### Elastic constant C11 and mean nearest-neighbour distance of crystals of space group Pm-3m

Calculated values of the elastic constant C11 and mean nearest-neighbour distance for 12 crystals of space group Pm-3m are collected in the table. The calculations used r2SCAN in GPAW.

```
crystal   C11 (GPa)  mean nearest-neighbour distance (Å)
Hf3TaC4         572                               2.2971
CeB6            504                               1.8351
LaB6            496                               1.8598
YB6             486                               1.8227
SrB6            433                               1.9019
Sc3TlC          231                               2.4560
Lu3TlC          217                               2.5709
As              193                               2.7060
Bi              130                               3.2561
Sn              125                               3.0524
Ca3AsCl3         98                               2.8751
Ca3AsI3          77                               3.1173
```

A larger mean nearest-neighbour distance mostly goes with a lower elastic constant C11 in this table. Against this tendency, Hf3TaC4 has a larger mean nearest-neighbour distance than YB6 (2.2971 Å against 1.8227 Å) and still a higher elastic constant C11 (572 GPa against 486 GPa). A mean elastic constant C11 of 480 GPa is found for the 4 crystals that contain boron, and one of 205 GPa for the others.